Quasiparticle mass enhancement and Sommerfeld coefficient of crystals that contain aluminium

In this section I turn to 14 crystals that contain aluminium. Their quasiparticle mass enhancement and Sommerfeld coefficient, as listed below, come from calculations with PBEsol+DMFT that I carried out in w2dynamics. The geometries come from an earlier relaxation with r2SCAN. DMFT describes the paramagnet at 600 K.

\begin{tabular}{lrr}
\hline
crystal & mass enhancement & Sommerfeld coefficient γ (mJ/(K²·mol of atoms)) \\
\hline
AlCuPd2 (Heusler) & 1.0 & 0.8 \\
Al2Ni (I4/mcm) & 1.1 & 0.9 \\
TiTaAl4 (Amm2) & 1.1 & 1.0 \\
Sc3Al3Ga2Ru (P-62m) & 1.0 & 1.1 \\
AlIrWMo (Pmmm) & 1.0 & 1.2 \\
TiAl10W (P312) & 1.2 & 1.3 \\
Al2Ni (P2\_1/m) & 1.1 & 1.3 \\
Al3Co2Ag (P4/mmm) & 1.4 & 1.8 \\
Al2Co (antifluorite) & 1.3 & 1.9 \\
Al3CoNi2 (P-3m1) & 1.4 & 2.2 \\
AlNiCu3 (Cm) & 1.7 & 2.2 \\
Al2Ni2Cu3Pt3 (Pm) & 1.8 & 2.7 \\
TiAl (Pmma) & 1.3 & 3.1 \\
AlCuRh2 (P4/mmm) & 1.2 & 3.1 \\
\hline
\end{tabular}

A larger Sommerfeld coefficient goes, in most cases, with a larger quasiparticle mass enhancement. Consider AlCuRh2 and Al3Co2Ag. The Sommerfeld coefficient is 3.1 mJ/(K²·mol of atoms) for AlCuRh2 and 1.8 mJ/(K²·mol of atoms) for Al3Co2Ag, so AlCuRh2 has the larger Sommerfeld coefficient. Its quasiparticle mass enhancement, however, is smaller: 1.2, as against 1.4.